## Outward shift of the neighbours, density of states near the Fermi level and maximum shift of a host atom of point defects in crystals that contain lanthanum

The table lists 9 point defects in crystals that contain lanthanum with their outward shift of the neighbours, density of states near the Fermi level and maximum shift of a host atom. All values were calculated with PBE in VASP 6.6.1.

\begin{tabular}{lrrrrr}
\hline
crystal & crystal structure & defect & mean outward shift of neighbours (Å) & DOS within 0.4 eV of the Fermi level (states/eV per atom) & max. shift of a host atom (Å) \\
\hline
LaAl2Pb2 & P-3m1 & Al-on-Pb antisite, cell of 30 atoms & -0.32 & 0.484 & 0.657 \\
LaPd5 & P6/mmm & Pd vacancy (6-fold site), cell of 35 atoms & -0.08 & 0.731 & 0.162 \\
RbLaRu2O6 & P4/mmm & O vacancy (site 3 of 3), cell of 29 atoms & -0.05 & 0.633 & 0.268 \\
LaRu2P2 & I4/mmm & Ru-on-La antisite, cell of 25 atoms & 0.01 & 0.442 & 0.196 \\
LaIn3 & Cu3Au type & La-on-In antisite, cell of 32 atoms & 0.05 & 0.525 & 0.106 \\
LaY3P4 & I4/mmm & La-on-Y antisite (site 1 of 2), cell of 32 atoms & 0.06 & 0.127 & 0.075 \\
LaB2C2 & P4/mbm & B-on-C antisite, cell of 30 atoms & 0.08 & 0.174 & 0.112 \\
LaSb & rock salt & Sb vacancy, cell of 31 atoms & 0.08 & 0.330 & 0.079 \\
LaAu2Si2 & I4/mmm & La-on-Au antisite, cell of 25 atoms & 0.24 & 0.338 & 0.243 \\
\hline
\end{tabular}

The density of states near the Fermi level is highest for the Pd vacancy in LaPd5 (0.731 states/eV per atom) and lowest for the La-on-Y antisite in LaY3P4 (0.127 states/eV per atom). As a rule, the outward shift of the neighbours is smaller where the density of states near the Fermi level is higher. The rule does not always hold. The La-on-Y antisite in LaY3P4 and the La-on-Au antisite in LaAu2Si2 are a counterexample. With 0.338 states/eV per atom against 0.127 states/eV per atom, the La-on-Au antisite in LaAu2Si2 has the higher density of states near the Fermi level. But its outward shift of the neighbours is larger: 0.24 Å, against 0.06 Å for the La-on-Y antisite in LaY3P4. The same happens with the O vacancy in RbLaRu2O6 and the Al-on-Pb antisite in LaAl2Pb2. Here the O vacancy in RbLaRu2O6 has the higher density of states near the Fermi level (0.633 states/eV per atom, while the Al-on-Pb antisite in LaAl2Pb2 has 0.484 states/eV per atom). Still, the O vacancy in RbLaRu2O6 has the larger outward shift of the neighbours: −0.05 Å against −0.32 Å.